The table holds calculated mean nearest-neighbour distance and surface energy for 11 films with (111) faces. The method was PET-MAD-S 1.6, and the program was UPET 0.3.1.

```json
[
  {"crystal": "NiSi2(111)", "crystal structure": "fluorite", "film": "18.7 Å", "mean nearest-neighbour distance (Å)": 2.311, "surface energy (J/m²)": 1.3},
  {"crystal": "CaF2(111)", "crystal structure": "fluorite", "film": "6.2 Å", "mean nearest-neighbour distance (Å)": 2.330, "surface energy (J/m²)": 0.5},
  {"crystal": "Cu(111)", "crystal structure": "fcc", "film": "12.4 Å", "mean nearest-neighbour distance (Å)": 2.511, "surface energy (J/m²)": 1.6},
  {"crystal": "Cu3Pt(111)", "crystal structure": "Cu3Au type", "film": "6.4 Å", "mean nearest-neighbour distance (Å)": 2.566, "surface energy (J/m²)": 1.7},
  {"crystal": "Rh(111)", "crystal structure": "fcc", "film": "8.8 Å", "mean nearest-neighbour distance (Å)": 2.652, "surface energy (J/m²)": 2.3},
  {"crystal": "ScIr3(111)", "crystal structure": "Cu3Au type", "film": "9.0 Å", "mean nearest-neighbour distance (Å)": 2.713, "surface energy (J/m²)": 2.3},
  {"crystal": "Cs2HfCl6(111)", "crystal structure": "Fm-3m", "film": "11.9 Å", "mean nearest-neighbour distance (Å)": 2.715, "surface energy (J/m²)": 0.1},
  {"crystal": "InPd3(111)", "crystal structure": "Cu3Au type", "film": "6.8 Å", "mean nearest-neighbour distance (Å)": 2.791, "surface energy (J/m²)": 1.3},
  {"crystal": "Au(111)", "crystal structure": "fcc", "film": "14.2 Å", "mean nearest-neighbour distance (Å)": 2.926, "surface energy (J/m²)": 0.8},
  {"crystal": "InAg3(111)", "crystal structure": "Cu3Au type", "film": "7.2 Å", "mean nearest-neighbour distance (Å)": 2.948, "surface energy (J/m²)": 0.7},
  {"crystal": "Sc3In(111)", "crystal structure": "Cu3Au type", "film": "10.3 Å", "mean nearest-neighbour distance (Å)": 3.169, "surface energy (J/m²)": 1.3}
]
```

There is no clear connection between the mean nearest-neighbour distance and the surface energy in these data. A similar mean nearest-neighbour distance does not mean a similar surface energy. ScIr3(111) and Cs2HfCl6(111) show this. Their mean nearest-neighbour distance values are 2.713 Å and 2.715 Å. Their surface energy values are 2.3 J/m² and 0.1 J/m².